For 13 sheets that contain tantalum, mean nearest-neighbour distance and layer spacing were calculated with rev-vdW-DF2 in VASP. The table sums up what came out.

| crystal | form | mean nearest-neighbour distance (Å) | layer spacing (Å) |
|---|---|---|---|
| TaMoO4 | 2 layers | 2.0533 | 4.95 |
| TaS2 | turned 180°, S over Ta | 2.4741 | 6.00 |
| ZrHfTaS6 | 2 layers | 2.5023 | 5.85 |
| TaSeS | 4 layers | 2.5188 | 6.27 |
| HfTaSe2S2 | 2 layers | 2.5322 | 6.06 |
| TaSnSe2S2 | 2 layers | 2.5350 | 5.94 |
| ZrTaSe2S2 | 2 layers | 2.5366 | 6.03 |
| TaMoSe4 | 2 layers | 2.5649 | 6.37 |
| HfTaTe2S2 | 2 layers | 2.5996 | 6.49 |
| TaSe2 | 4 layers | 2.6046 | 6.27 |
| TaInPI | 3 layers | 2.6188 | 9.88 |
| TaTe2 | 2 layers | 2.7492 | 6.74 |
| HfTaTe4 | 4 layers | 2.8259 | 6.74 |

Sorting by mean nearest-neighbour distance mostly sorts by layer spacing as well: crystals with a larger mean nearest-neighbour distance generally show a larger layer spacing. ZrTaSe2S2 goes against this: its mean nearest-neighbour distance is larger than that of TaSeS (2.5366 Å against 2.5188 Å), yet its layer spacing is smaller (6.03 Å against 6.27 Å). Of all the crystals listed, TaInPI has the largest layer spacing (9.88 Å) and TaMoO4 the smallest (4.95 Å). HfTaTe2S2 and TaInPI have nearly the same mean nearest-neighbour distance (2.5996 Å and 2.6188 Å), but their values for layer spacing differ clearly: 6.49 Å against 9.88 Å.